Crystals that contain aluminium: elastic constant C12 and elastic constant C13

Calculations with SevenNet-l3i5+D3(BJ), performed in SevenNet, provide the elastic constant C12 and elastic constant C13 of the 17 crystals that contain aluminium gathered in the following table.

| crystal | structure | C12 (GPa) | C13 (GPa) |
|---|---|---|---|
| Al4Te2SeS | P3m1 | 24.7 | 13.82 |
| AlIn2P3 | P3m1 | 37.0 | 35.44 |
| Al2AsP | P-4m2 | 42.5 | 73.22 |
| Al4As3P | P3m1 | 63.7 | 47.01 |
| Al5AsP4 | R3m | 66.7 | 53.61 |
| ScAlGa2S6 | R3 | 78.2 | 60.41 |
| RbHf2AlO6 | P4/mmm | 82.2 | 44.43 |
| Ba2TaAlO6 | P4/mmm | 102.0 | 103.19 |
| Sr2NbAlO6 | P4/mmm | 105.9 | 102.01 |
| Y2ScAlN4 | P-42m | 110.7 | 118.10 |
| Mg2AlGa3O8 | R-3m | 125.9 | 98.50 |
| LaSc2AlO6 | R3 | 131.8 | 97.97 |
| Al5GaN6 | R3 | 142.9 | 106.59 |
| Sc5Al3N8 | R-3m | 147.2 | 101.53 |
| Al3InO6 | R3 | 162.0 | 110.12 |
| Al2GaInO6 | R3 | 167.3 | 113.14 |
| YSc2AlO6 | R32 | 173.5 | 75.59 |

In most cases, a crystal with a higher elastic constant C12 than another also has a higher elastic constant C13. Not every pair follows this pattern. Although YSc2AlO6 has a higher elastic constant C12 than Y2ScAlN4, 173.5 GPa versus 110.7 GPa, its elastic constant C13 of 75.59 GPa is lower than that of Y2ScAlN4, which is 118.10 GPa. Of all entries, Y2ScAlN4 shows the highest elastic constant C13 and Al4Te2SeS the lowest.